Below you will find 9 crystals of space group P-42m with their minimum optical phonon frequency, maximum zone-centre phonon frequency without LO shift and lattice parameter a, all of them computed with MACE-MPA-0+D3(BJ) in MACE.

```
crystal     min. optical phonon at Γ (cm⁻¹)  max. phonon at Γ, no LO shift (cm⁻¹)  a (Å)
ScAlB2N4                              245.0                                   889  4.043
ScAlGa2N4                             163.4                                   696  4.594
Al2GaInN4                             152.3                                   686  4.547
ScAlIn2N4                             105.6                                   643  4.806
Al4SbAsP2                              84.8                                   391  5.644
MgZn2SnO4                              72.8                                   445  4.823
Ga4SbAsP2                              71.3                                   342  5.643
In4SbAsP2                              49.2                                   303  6.122
Al2GaInSb4                             45.1                                   300  6.243
```

The lattice parameter a ranges from 4.043 Å for ScAlB2N4 to 6.243 Å for Al2GaInSb4. The lattice parameter a and the maximum zone-centre phonon frequency without LO shift mostly move in opposite directions here: when the lattice parameter a is larger, the maximum zone-centre phonon frequency without LO shift tends to be lower. Compare ScAlGa2N4 and Al2GaInN4: the lattice parameter a is larger for ScAlGa2N4 (4.594 Å, against 4.547 Å), but the maximum zone-centre phonon frequency without LO shift is higher (696 cm⁻¹, against 686 cm⁻¹).